Using VASP with vdW-DF, we computed the density and volume per atom of 6 elemental crystals, and the table reports the results.

```
crystal  structure  density (g/cm³)  volume per atom (Å³)
Si         diamond              2.2                  20.9
Sn         diamond              5.1                  38.8
Ag             fcc              9.4                  19.1
Pb             fcc             10.2                  33.8
W              bcc             18.4                  16.6
Pt             fcc             19.8                  16.4
```

The volume per atom and the density broadly move in opposite directions: a larger volume per atom usually goes with a lower density. An example that departs from the trend is Sn. Its volume per atom of 38.8 Å³ lies above the 20.9 Å³ of Si, yet its density is higher: 5.1 g/cm³ against 2.2 g/cm³. Density is the mean atomic mass divided by the volume per atom. Compared with Si, Sn has the larger volume per atom but also the heavier atoms, 119 u against 28 u on average. The larger mass is what makes Sn the denser crystal. The values of the volume per atom span a range between Pt, at 16.4 Å³, and Sn, at 38.8 Å³.